**Mean nearest-neighbour distance, formation energy and density across crystals that contain lanthanum**

The table lists mean nearest-neighbour distance, formation energy and density for 8 crystals that contain lanthanum. All values were calculated with LDA in GPAW 26.7.0.

| crystal | structure | mean nearest-neighbour distance (Å) | formation energy (eV/atom) | density (g/cm³) |
|---|---|---|---|---|
| LaYV2O8 | I-4m2 | 1.799 | -3.341 | 4.673 |
| LaTiAlGeO6 | F-43m | 2.026 | -3.017 | 5.919 |
| LaRh2Ge2 | I4/mmm | 2.589 | -0.930 | 9.114 |
| LaGa3Cu | I-4m2 | 2.628 | -0.551 | 7.545 |
| LaGa3Ag | I-4m2 | 2.658 | -0.566 | 7.844 |
| La2S3 | Pnma | 2.844 | -2.353 | 5.271 |
| LaAl2 | cubic Laves | 2.991 | -0.506 | 5.007 |
| LaPb3 | Cu3Au type | 3.412 | -0.528 | 11.237 |

No crystal in the table exceeds LaPb3 in mean nearest-neighbour distance, at 3.412 Å. None falls below LaYV2O8, at 1.799 Å. Formation energy and mean nearest-neighbour distance go together, as a rule. A higher formation energy mostly comes with a larger mean nearest-neighbour distance. LaGa3Cu breaks the tendency. With -0.551 eV/atom, its formation energy is higher than the -2.353 eV/atom of La2S3. Its mean nearest-neighbour distance of 2.628 Å is smaller than the 2.844 Å of La2S3.